The longitudinal speed of sound, elastic constant C12 and Poisson's ratio of 15 crystals of two elements are shown below. They were computed with the unnamed plane-wave code at the PBEsol level.

```
crystal    structure  longitudinal speed of sound (km/s)  C12 (GPa)  Poisson's ratio
MoSn2         P6_222                               5.045      71.98           0.2567
Th3Al2        P4/mbm                               3.567      67.45           0.2746
IrP3            Im-3                               6.821     104.63           0.2373
ScS        NiAs type                               7.365      54.81           0.2406
MoN         P6_3/mmc                               8.630     220.79           0.2472
GeTe             R3m                               3.713      17.92           0.1850
YSe        rock salt                               4.699      22.30           0.3257
Nb3W5            R32                               4.923     195.50           0.3658
CoCu3     Cu3Au type                               5.276     160.71           0.3485
SiGe     zinc blende                               6.329      52.42           0.2140
LiLu       CsCl type                               3.151      26.09           0.2332
Al3Fe4        I4/mmm                               6.152      95.86           0.2793
InPd3         I4/mmm                               4.647     130.28           0.3523
Nb2Ni         I4/mcm                               5.768     180.93           0.3577
Lu5Sn3      P6_3/mcm                               3.755      52.53           0.2186
```

The elastic constant C12 and the Poisson's ratio tend to rise together. A higher elastic constant C12 usually goes with a higher Poisson's ratio. The tendency does not hold for IrP3 and YSe. The elastic constant C12 of IrP3 is higher: 104.63 GPa against 22.30 GPa. But its Poisson's ratio is lower: 0.2373 against 0.3257.